The table below lists the calculated energy above the bulk, mean nearest-neighbour distance, layer spacing and minimum direct gap of 10 sheets that contain selenium. All values were obtained with LDA in GPAW.

| crystal | form | energy above the bulk (J/m²) | mean nearest-neighbour distance (Å) | layer spacing (Å) | minimum direct gap (eV) |
|---|---|---|---|---|---|
| AlSe | 4 layers | 0.130 | 2.43 | 8.0722 | 2.25 |
| Al2SeS | 3 layers | 0.132 | 2.36 | 7.9592 | 2.34 |
| GaSe | 2 layers | 0.144 | 2.43 | 7.8630 | 1.61 |
| WSe2 | 4 layers | 0.211 | 2.51 | 6.4067 | 1.65 |
| MoSe2 | 4 layers | 0.219 | 2.50 | 6.3743 | 1.54 |
| HfSeS | 4 layers | 0.223 | 2.55 | 5.8092 | 1.36 |
| MoTeSe | 3 layers | 0.229 | 2.57 | 6.6265 | 1.36 |
| HfSe2 | 2 layers | 0.241 | 2.63 | 5.9863 | 1.25 |
| MoSeS | 2 layers | 0.257 | 2.42 | 6.2020 | 1.06 |
| Bi2TeSe2 | 3 layers | 0.292 | 2.91 | 9.4836 | 0.52 |

The table points to an inverse tendency: the energy above the bulk mostly declines as the minimum direct gap grows. The trend fails for Al2SeS against AlSe: Al2SeS leads in minimum direct gap (2.34 eV against 2.25 eV), but its energy above the bulk is higher (0.132 J/m² against 0.130 J/m²).